Using UPET with PET-OMAD-S, I obtained the mean nearest-neighbour distance, Grüneisen parameter and elastic constant C44 of 9 crystals that contain gallium, listed in the table below. The mean atomic mass in the table is not a result of the calculations but follows directly from the chemical formula.

```
crystal      structure  mean nearest-neighbour distance (Å)  Grüneisen parameter at 300 K  C44 (GPa)  mean atomic mass (u)
GaIn2P3          I-4m2                                2.460                           0.6         45                    65
AlGa3Sb4         P-4m2                                2.649                           0.7         36                    90
Ti3Ga         P6_3/mmc                                2.763                           0.2         73                    53
GaTlAsP            R3m                                2.439                           0.7         25                    95
AlGa2As3          P3m1                                2.453                           0.6         32                    65
Ga2Pt     antifluorite                                2.563                           2.0         37                   112
LiGaSi    half-Heusler                                2.532                           1.3         47                    35
GaInN2            R-3m                                2.189                           2.5         96                    53
TiGa            P4/mmm                                2.774                           1.5        100                    59
```

Of the crystals in the table, TiGa has the highest elastic constant C44 (100 GPa) and GaTlAsP the lowest (25 GPa). There is a general tendency for the mean atomic mass to be lower when the elastic constant C44 is higher. This does not hold for TiGa and LiGaSi. Although the elastic constant C44 of TiGa is higher (100 GPa compared with 47 GPa), its mean atomic mass of 59 u is higher than the 35 u of LiGaSi.